Table of band gap and mean nearest-neighbour distance for crystals that contain cadmium

The band gap and mean nearest-neighbour distance given here for 12 crystals that contain cadmium are results of PBEsol calculations carried out with SIESTA. Band gaps calculated with PBEsol are usually smaller than measured ones.

| crystal | band gap (eV) | mean nearest-neighbour distance (Å) |
|---|---|---|
| CdAs2O6 (P-31m) | 1.7 | 1.925 |
| Cd2SiGeO6 (R-3) | 1.6 | 1.911 |
| Cd2GeSnO6 (R3) | 0.6 | 2.002 |
| Cd2TeSe (P-4m2) | 0.5 | 2.699 |
| TiCdAs2 (R3m) | 0.3 | 2.471 |
| Cd8Te4Se3S (P3m1) | 0.2 | 2.634 |
| MgCd3O4 (P-4m2) | 0.2 | 2.125 |
| HgCdSe2 (P3m1) | 0.0 | 2.655 |
| SrCdFeBi (I4/mmm) | 0.0 | 2.972 |
| CdHgTeSe (P3m1) | 0.0 | 2.696 |
| Cd2Cu (antifluorite) | 0.0 | 2.663 |
| TaCd2SbAs4 (Pmm2) | 0.0 | 2.543 |

SrCdFeBi has the largest mean nearest-neighbour distance of the table, 2.972 Å, and Cd2SiGeO6 the smallest, 1.911 Å. The band gap mostly decreases as the mean nearest-neighbour distance increases. Cd2TeSe does not follow this tendency. Compared with TaCd2SbAs4, it has the larger mean nearest-neighbour distance (2.699 Å against 2.543 Å), but the larger band gap (0.5 eV against 0.0 eV).